Calculations with CP2K at the PBEsol level supply the mean nearest-neighbour distance and minimum optical phonon frequency of the 16 elemental crystals assembled in the table.

\begin{tabular}{lrr}
\hline
crystal & mean nearest-neighbour distance (Å) & min. optical phonon at Γ (cm⁻¹) \\
\hline
S (P3\_121) & 2.087 & 136.90 \\
Si (P6\_3/mmc) & 2.356 & 99.73 \\
Fe (hcp) & 2.383 & 247.74 \\
Ni (hcp) & 2.446 & 147.33 \\
Co (hcp) & 2.447 & 158.90 \\
Se (P3\_121) & 2.485 & 133.44 \\
Ru (hcp) & 2.644 & 200.69 \\
Os (hcp) & 2.670 & 170.30 \\
Ir (hcp) & 2.703 & 127.15 \\
Re (hcp) & 2.731 & 92.43 \\
Ti (hcp) & 2.847 & 123.04 \\
Ag (hcp) & 2.884 & 71.87 \\
Te (P3\_121) & 2.974 & 75.46 \\
Hf (hcp) & 3.105 & 71.11 \\
Zr (hcp) & 3.165 & 60.69 \\
La (hcp) & 3.725 & 32.61 \\
\hline
\end{tabular}

Of the crystals in the table, La has the largest mean nearest-neighbour distance, at 3.725 Å, while S has the smallest, at 2.087 Å. In most of these crystals a larger mean nearest-neighbour distance is matched by a lower minimum optical phonon frequency, although this holds as a tendency rather than a rule. A counterexample is provided by Os, whose mean nearest-neighbour distance is larger than that of Si (2.670 Å against 2.356 Å) while its minimum optical phonon frequency is higher (170.30 cm⁻¹ against 99.73 cm⁻¹). The comparison of Si and Fe is instructive: their mean nearest-neighbour distances, 2.356 Å and 2.383 Å, nearly coincide, yet their minimum optical phonon frequencies of 99.73 cm⁻¹ and 247.74 cm⁻¹ are clearly apart.